Point defects in crystals that contain copper: outward shift of the neighbours and defect formation energy

The table below lists the outward shift of the neighbours and defect formation energy of 10 point defects in crystals that contain copper, all calculated with PBEsol in Quantum ESPRESSO.

| crystal | crystal structure | defect | mean outward shift of neighbours (Å) | defect formation energy (eV) |
|---|---|---|---|---|
| LaCuSO | P4/nmm | La vacancy, cell of 31 atoms | 0.20 | 9.5 |
| NbCu3Se2S2 | Cmm2 | Nb vacancy, cell of 31 atoms | -0.13 | 5.5 |
| Ba2CuBrO2 | R-3m | O vacancy, cell of 23 atoms | -0.18 | 4.9 |
| CuBS2 | I-42d | B-on-Cu antisite, cell of 32 atoms | -0.21 | 4.1 |
| SrCu2Ge2 | I4/mmm | Ge vacancy, cell of 24 atoms | 0.31 | 2.0 |
| InCuPI | I2_12_12_1 | P vacancy, cell of 31 atoms | -0.09 | 1.2 |
| YAl8Cu4 | I4/mmm | Y-on-Al antisite (14-fold site), cell of 26 atoms | 0.06 | 0.9 |
| Al3Ni2Cu | P4mm | Cu-on-Al antisite (next to 8 Al, 1 Cu and 5 Ni), cell of 24 atoms | -0.02 | 0.7 |
| ZnCu2SiSe4 | I-4 | Zn-on-Si antisite, cell of 32 atoms | 0.09 | 0.3 |
| CuI | zinc blende | Cu vacancy, cell of 31 atoms | -0.07 | -0.5 |

Looking at the outward shift of the neighbours, the extremes are the Ge vacancy in SrCu2Ge2 at 0.31 Å and the B-on-Cu antisite in CuBS2 at -0.21 Å. Sorting by defect formation energy tells little about the outward shift of the neighbours here, as the two do not appear to be related.

Each defect is neutral, and its energy is computed for atoms exchanged with the pure elements.